**Band gap, density and mean nearest-neighbour distance for crystals of space group P-43m**

Calculated values of band gap, density and mean nearest-neighbour distance for 10 crystals of space group P-43m follow. Method: TM. Program: VASP.

| crystal | band gap (eV) | density (g/cm³) | mean nearest-neighbour distance (Å) |
|---|---|---|---|
| Si4GeC3 | 0.000 | 3.67 | 1.985 |
| Si4Ge3C | 0.000 | 4.00 | 2.135 |
| Ca4H7F | 1.149 | 1.97 | 2.335 |
| Ca4H3F5 | 4.802 | 2.68 | 2.352 |
| Cu3AsSe4 | 0.000 | 5.73 | 2.379 |
| Zn3HgTe4 | 0.984 | 6.38 | 2.659 |
| Mg3ZnTe4 | 2.190 | 4.23 | 2.699 |
| ZnHg3Te4 | 0.000 | 7.43 | 2.711 |
| Mg3CdTe4 | 2.187 | 4.32 | 2.784 |
| ZnPb3Te4 | 0.000 | 5.99 | 2.831 |

Mean nearest-neighbour distance and density tend to rise together: a larger mean nearest-neighbour distance mostly means a higher density. The tendency fails for Mg3CdTe4 compared with Zn3HgTe4: mean nearest-neighbour distance 2.784 Å against 2.659 Å, yet density 4.32 g/cm³ against 6.38 g/cm³, so its density is lower despite its larger mean nearest-neighbour distance. Mg3ZnTe4 and ZnHg3Te4 have nearly the same mean nearest-neighbour distance (2.699 Å and 2.711 Å) but clearly different density (4.23 g/cm³ and 7.43 g/cm³). The mean nearest-neighbour distance ranges from 1.985 Å for Si4GeC3 to 2.831 Å for ZnPb3Te4.